Computed density of states near the Fermi level and Fermi velocity of selected crystals that contain tungsten

For 17 crystals that contain tungsten, the table lists density of states near the Fermi level and Fermi velocity as calculated at the PBEsol level in CP2K 2026.2. Before these calculations, I relaxed all structures with PBE.

```
crystal  structure  DOS within 0.2 eV of the Fermi level (states/eV per atom)  mean Fermi velocity (×10⁵ m/s)
TiWC          P3m1                                                      0.335                           2.220
WSiC2          R3m                                                      0.393                           3.451
WMoN2         P3m1                                                      0.671                           3.563
AlRuW         P3m1                                                      0.750                           3.921
TaWSiC         R3m                                                      0.710                           4.256
VWCN           R3m                                                      0.447                           4.518
TaWSi2        R-3m                                                      0.745                           4.589
VW            Cmmm                                                      0.898                           4.986
TaWB2         R-3m                                                      0.357                           5.030
WS3      ReO3 type                                                      0.637                           5.376
AgW           Cmmm                                                      0.683                           5.673
TaW           Cmmm                                                      0.764                           6.278
TiWN2       P4/mmm                                                      0.547                           6.511
AlW           Cmmm                                                      0.483                           6.938
TaWMo2        Cmm2                                                      0.435                           6.986
TaWC2         R-3m                                                      0.373                           7.529
NbW2        I4/mmm                                                      0.396                           8.076
```

There is no evident tendency linking density of states near the Fermi level and Fermi velocity among these entries. At the top end of density of states near the Fermi level is VW with 0.898 states/eV per atom. At the bottom end is TiWC with 0.335 states/eV per atom.